Calculated band gap, electron affinity and ionisation energy of films that contain oxygen

The values in this table come from RPBE calculations in VASP and cover the band gap, electron affinity and ionisation energy of 11 films that contain oxygen. Before these calculations, we relax all crystal structures with PBEsol.

| crystal | crystal structure | film | band gap (eV) | electron affinity (eV) | ionisation energy (eV) |
|---|---|---|---|---|---|
| HfO2(010) | P2_1/c | 10.4 Å | 1.7 | 1.792 | 3.462 |
| MgO(10-10) | P6_3/mmc | 9.1 Å | 3.1 | 1.980 | 5.085 |
| ZrHfO4(110) | I4_1/a | 7.1 Å | 3.6 | 2.033 | 5.634 |
| ZrO2(110) | I4_1/amd | 5.6 Å | 4.0 | 2.511 | 6.528 |
| YTaO4(010) | P2_1/c | 9.9 Å | 3.7 | 3.519 | 7.232 |
| TaAlO4(010) | C2/c | 10.0 Å | 3.3 | 3.541 | 6.793 |
| LiNbO3(11-20) | R3c | 10.3 Å | 3.1 | 3.657 | 6.789 |
| Cu2O(111) | Pn-3m | 9.8 Å | 0.6 | 4.011 | 4.580 |
| TiGe2O6(001) | C2 | 11.6 Å | 3.5 | 4.639 | 8.184 |
| Sc2TaNbO8(001) | Immm | 10.3 Å | 2.1 | 4.745 | 6.873 |
| SnO2(110) | rutile | 13.5 Å | 0.9 | 6.417 | 7.336 |

Where the electron affinity is larger, the ionisation energy is mostly higher too. Cu2O(111) departs from this tendency: its electron affinity is larger than that of ZrO2(110) (4.011 eV against 2.511 eV), yet its ionisation energy is lower (4.580 eV against 6.528 eV).